I calculated the ionisation energy, electron affinity and band gap of 11 films that contain arsenic with PBE, using VASP, and collected the results in the table below. All structures come from an earlier relaxation with PBEsol, and I used them as they were.

\begin{tabular}{lrrrrr}
\hline
crystal & crystal structure & film & ionisation energy (eV) & electron affinity (eV) & band gap (eV) \\
\hline
AlInSbAs(11-20) & R3m & 8.7 Å & 4.91 & 3.967 & 0.9 \\
Al2GaAs3(100) & Imm2 & 6.0 Å & 5.22 & 4.968 & 0.3 \\
AlGaIn2As4(010) & Cm & 10.4 Å & 4.98 & 4.152 & 0.8 \\
GaAlAs2(11-20) & R3m & 16.1 Å & 5.10 & 4.183 & 0.9 \\
Al2B3AsN6(11-20) & – & 8 Å, As at the surface & 5.85 & 3.233 & 2.6 \\
AlGa2As3(010) & Imm2 & 6.0 Å & 5.19 & 4.950 & 0.2 \\
BAs(110) & zinc blende & 21.9 Å & 5.03 & 4.786 & 0.2 \\
GaInAs2(11-20) & R3m & 10.4 Å & 4.87 & 4.082 & 0.8 \\
Ga5As4P(11-20) & R3m & 7.9 Å & 5.00 & 3.996 & 1.0 \\
AlGa2SbAs2(100) & Pmn2\_1 & 8.2 Å & 4.90 & 4.038 & 0.9 \\
AlGa2AsP2(010) & Cm & 7.8 Å & 5.34 & 4.176 & 1.2 \\
\hline
\end{tabular}

The electron affinity ranges from 3.233 eV for Al2B3AsN6(11-20) up to 4.968 eV for Al2GaAs3(100). On the whole, a larger electron affinity goes with a smaller band gap in this table. Against this tendency, the band gap of AlGa2AsP2(010) (1.2 eV) is larger than that of AlInSbAs(11-20) (0.9 eV), although AlGa2AsP2(010) has a larger electron affinity (4.176 eV against 3.967 eV).